Worked example: elastic constant C13, density, Young's modulus and minimum optical phonon frequency of crystals that contain iodine

Here we look at 6 crystals that contain iodine. Their elastic constant C13, density, Young's modulus and minimum optical phonon frequency, given in the table, come from calculations with PBE+D3(BJ) carried out in CP2K.

| crystal | structure | C13 (GPa) | density (g/cm³) | Young's modulus (GPa) | min. optical phonon at Γ (cm⁻¹) |
|---|---|---|---|---|---|
| RbPb2I5 | I4/mcm | 9 | 6.050 | 25.5 | 25 |
| RbSnIBr2 | P4/mmm | 5 | 3.915 | 23.0 | -31 |
| RbGeIBr2 | P4/mmm | 7 | 4.175 | 33.8 | -61 |
| RbSrIBr2 | P4/mmm | 4 | 3.421 | 20.8 | -37 |
| CsRbI2 | P4/mmm | 6 | 4.303 | 19.6 | 36 |
| Li3SI | R3 | 21 | 2.971 | 36.6 | 33 |

The elastic constant C13 ranges from 4 GPa for RbSrIBr2 up to 21 GPa for Li3SI. Broadly speaking, the crystals with a higher elastic constant C13 are also those with a higher Young's modulus, though the link is a tendency rather than a rule. RbPb2I5 and RbGeIBr2 go against this tendency. RbPb2I5 has the higher elastic constant C13 (9 GPa against 7 GPa), yet its Young's modulus is lower: 25.5 GPa against 33.8 GPa. Before reading the table further, recall the convention used for phonon frequencies. A negative value stands for an imaginary frequency, so any crystal showing one cannot be stable in the structure that was computed.